Listed below are the minimum optical phonon frequency, lattice parameter a and maximum zone-centre phonon frequency without LO shift of 12 crystals with the half-Heusler structure, each computed at the SevenNet-l3i5 level with SevenNet 0.13.0.

| crystal | min. optical phonon at Γ (cm⁻¹) | a (Å) | max. phonon at Γ, no LO shift (cm⁻¹) |
|---|---|---|---|
| HfCoSi | 200 | 5.7925 | 287.1 |
| HfNiSi | 211 | 5.8106 | 276.9 |
| AlGaCu | 161 | 5.7994 | 231.6 |
| HfCoAs | 93 | 5.9645 | 218.6 |
| MnHgSi | 126 | 6.2629 | 170.7 |
| LuNiBi | 111 | 6.4042 | 165.1 |
| RbCuSe | -62 | 7.0247 | 159.0 |
| ErZnPb | 109 | 6.6442 | 154.2 |
| MnPdSb | 126 | 6.2470 | 143.3 |
| RbLiSe | 103 | 7.3696 | 141.5 |
| RbAgSe | -45 | 7.2532 | 134.5 |
| MnAuSi | 85 | 6.0596 | 122.8 |

The lattice parameter a tended to be smaller where the maximum zone-centre phonon frequency without LO shift was higher, with some exceptions. For RbCuSe and MnAuSi, the relation was reversed: RbCuSe had the higher maximum zone-centre phonon frequency without LO shift (159.0 cm⁻¹, compared with 122.8 cm⁻¹), yet its lattice parameter a (7.0247 Å) was larger than that of MnAuSi (6.0596 Å).

Of the crystals in the table, RbLiSe had the largest lattice parameter a (7.3696 Å) and HfCoSi the smallest lattice parameter a (5.7925 Å). The 3 crystals that contain selenium had a mean lattice parameter a of 7.2158 Å, compared with 6.1094 Å for the remainder. In the table, imaginary phonon frequencies were listed as negative numbers. Their presence showed that the structure was not stable in the form considered.